### Calculated elastic constant C33 and Young's modulus for crystals of two elements

This table records the calculated elastic constant C33 and Young's modulus for 7 crystals of two elements. All calculations were done with Tersoff in LAMMPS.

```
crystal          C33 (GPa)  Young's modulus (GPa)
SiC (P6_3mc)         544.1                  430.4
SiC (R3m)            544.0                  429.9
SiC (I-4m2)          377.7                  335.3
ZnO (wurtzite)       219.7                  128.5
SiGe (P3m1)          178.8                  138.8
SiGe (P-3m1)         175.9                  137.1
GaAs (wurtzite)      125.8                   99.9
```

Across the table, the Young's modulus was generally higher for crystals whose elastic constant C33 was higher. The tendency did not hold for ZnO and SiGe (P3m1). Although the elastic constant C33 of ZnO was higher (219.7 GPa, compared with 178.8 GPa), its Young's modulus came out lower (128.5 GPa, compared with 138.8 GPa). A mean elastic constant C33 of 488.6 GPa was found for the 3 crystals that contain carbon, and one of 175.1 GPa for all others.